The table below lists the density and elastic constant C33 of 7 crystals of two elements, all calculated with LDA in SIESTA.

| crystal | structure | density (g/cm³) | C33 (GPa) |
|---|---|---|---|
| In2S3 | R-3m | 5.116 | 45 |
| InTe | I4/mcm | 6.765 | 68 |
| Mg3As2 | P-3m1 | 3.570 | 97 |
| NbP | I4_1md | 6.691 | 303 |
| NiRu | P4/mmm | 11.403 | 402 |
| TaN | NiAs type | 15.816 | 718 |
| TaN | WC type | 15.568 | 914 |

The highest elastic constant C33 belongs to TaN (WC type) (914 GPa), the lowest elastic constant C33 to In2S3 (45 GPa). There is a tendency in the table: a higher elastic constant C33 mostly comes with a higher density. An example that breaks the trend is Mg3As2, which has a higher elastic constant C33 than In2S3 (97 GPa and 45 GPa) but a density that is lower (3.570 g/cm³ and 5.116 g/cm³).

The volumes from LDA are usually slightly too small, which leaves the densities slightly too high.